The table lists the maximum gap near the Fermi level and maximum atomic spin moment of 12 point defects in crystals that contain oxygen, all calculated with optB88-vdW in VASP 6.6.1. The atoms sit where a prior PBEsol relaxation put them.

```
crystal    crystal structure                                                                               defect  max. gap near the Fermi level (eV)  max. spin moment of an atom (μB)
ZnBe3O4                I-42m  Be vacancy (site 2 of 2), +0.5% biaxial strain in the (001) plane, cell of 39 atoms                                4.52                              0.24
SiO2                  P3_121                                                                              5.56% N                                4.00                              0.54
Mg2SiGeO6                 R3                                                         Ge vacancy, cell of 39 atoms                                3.95                              0.47
LiTaO3                   R3c                                                         Li vacancy, cell of 39 atoms                                3.56                              0.10
LaGaO3                  Imma                                                         La vacancy, cell of 29 atoms                                3.54                              0.39
Ca3SiO5                  R3m                                                            N-doped, cell of 27 atoms                                3.34                              0.42
GeO2                  P3_221                                                                             11.1% Al                                3.09                              0.20
NbPO5                 P4/nmm                                           O vacancy (next to 1 Nb), cell of 27 atoms                                2.93                              1.11
YNbGe2O8                 I-4                                    Nb-on-Ge antisite (site 2 of 2), cell of 24 atoms                                2.73                              0.40
Zr3GeO8                 Cmmm                                           Zr vacancy (site 1 of 2), cell of 23 atoms                                2.58                              0.79
MgZnO2                  P3m1                                                         Zn vacancy, cell of 35 atoms                                2.12                              0.23
SrAu2O4               I4_1/a                                                         Au vacancy, cell of 27 atoms                                1.26                              0.40
```

The largest maximum atomic spin moment belongs to the O vacancy in NbPO5, at 1.11 μB, and the smallest maximum atomic spin moment to the Li vacancy in LiTaO3, at 0.10 μB. Knowing the maximum gap near the Fermi level here tells you little about the maximum atomic spin moment.